The table below lists effective hole mass and minimum direct gap for 9 crystals of two elements, calculated with LDA in Quantum ESPRESSO. Before these calculations, all crystal structures were relaxed with PBEsol. Unlike the other columns, mean atomic mass follows from the formula and was not calculated.

```
crystal             mean atomic mass (u)  hole mass (mₑ)  minimum direct gap (eV)
RbN3 (P4/mmm)                      31.87             2.1                      3.6
MgS (zinc blende)                  28.18             0.6                      3.2
RbH (rock salt)                    43.24             0.8                      2.5
MgTe (wurtzite)                    75.95             0.4                      2.3
LiO (P6_3/mmc)                     11.47             2.6                      2.1
ZnSe (wurtzite)                    72.18             0.2                      1.1
AlP (Pa-3)                         28.98             0.3                      1.0
CdS (wurtzite)                     72.23             0.3                      0.9
CdTe (zinc blende)                120.00             0.1                      0.5
```

Effective hole mass ranges from 0.1 mₑ for CdTe to 2.6 mₑ for LiO. As a rule, effective hole mass and minimum direct gap go up together here: a larger effective hole mass mostly comes with a larger minimum direct gap. LiO goes against this: its effective hole mass is larger than that of MgS (2.6 mₑ against 0.6 mₑ), yet its minimum direct gap is smaller (2.1 eV against 3.2 eV).